# Computed minimum direct gap, density and volume per atom for a set of crystals of three elements

The minimum direct gap, density and volume per atom in this table belong to 11 crystals of three elements and result from calculations with LAK in VASP.

| crystal | structure | minimum direct gap (eV) | density (g/cm³) | volume per atom (Å³) |
|---|---|---|---|---|
| MgSiO3 | Cmcm | 6.193 | 4.08 | 8.168 |
| Ca4PdO6 | R-3c | 2.247 | 4.22 | 12.984 |
| BaBe2N2 | I4/mcm | 1.775 | 4.43 | 13.732 |
| W3MoO12 | I4mm | 0.752 | 6.10 | 14.284 |
| InAgO2 | R-3m | 1.592 | 6.85 | 15.431 |
| TiPtSn | half-Heusler | 1.672 | 9.81 | 20.406 |
| Ca2TeS | R-3m | 2.814 | 3.52 | 28.307 |
| KCaCl3 | cubic perovskite | 5.692 | 2.01 | 30.590 |
| K2PbBr6 | P4/mnc | 0.892 | 4.17 | 33.847 |
| AlIn4Sb5 | R3m | 0.169 | 5.03 | 36.141 |
| SrIBr | P4/nmm | 3.548 | 4.14 | 39.374 |

TiPtSn has the highest density in the table, 9.81 g/cm³, and KCaCl3 has the lowest, 2.01 g/cm³. Sort the table by density, and the minimum direct gap mostly decreases along it. TiPtSn and AlIn4Sb5 go against the tendency. The density of TiPtSn is higher (9.81 g/cm³, compared with 5.03 g/cm³), and still its minimum direct gap is larger: 1.672 eV compared with 0.169 eV. A similar density does not guarantee a similar minimum direct gap: K2PbBr6 and SrIBr have 4.17 g/cm³ and 4.14 g/cm³, but 0.892 eV and 3.548 eV.